This table covers 11 crystals that contain magnesium. The columns give band gaps, calculated with WC in SIESTA 5.4.2. These calculations start from structures relaxed with another method, r2SCAN. The mean atomic mass follows directly from the formula. It was not calculated.

```
crystal     structure  mean atomic mass (u)  band gap (eV)
MgTiO3            R-3                 24.03           3.56
MgTi2O5          Cmcm                 25.00           2.80
Mg2VInO6           Cc                 31.04           2.18
Mg2SnS3         P-3m1                 43.92           1.03
Mg2ZnCd3S6       P2/m                 53.63           0.16
Mg2Zn2Te3S       Pmm2                 74.28           1.20
SrMg2Sb2        P-3m1                 75.95           1.13
MgZnSn2As4      I-42m                 78.35           0.00
MgZnSn2As4        I-4                 78.35           0.16
Mg3ZnTe4         Cmmm                 81.09           0.38
MgCd3Se4         R-3m                 84.68           0.00
```

The mean band gap is 2.85 eV for the 3 crystals that contain oxygen. It is 0.51 eV for the rest. A larger band gap mostly goes with a lower mean atomic mass. Mg2Zn2Te3S and Mg2SnS3 break the trend. The band gap is larger for Mg2Zn2Te3S (1.20 eV) than for Mg2SnS3 (1.03 eV). The mean atomic mass is higher for Mg2Zn2Te3S (74.28 u) than for Mg2SnS3 (43.92 u).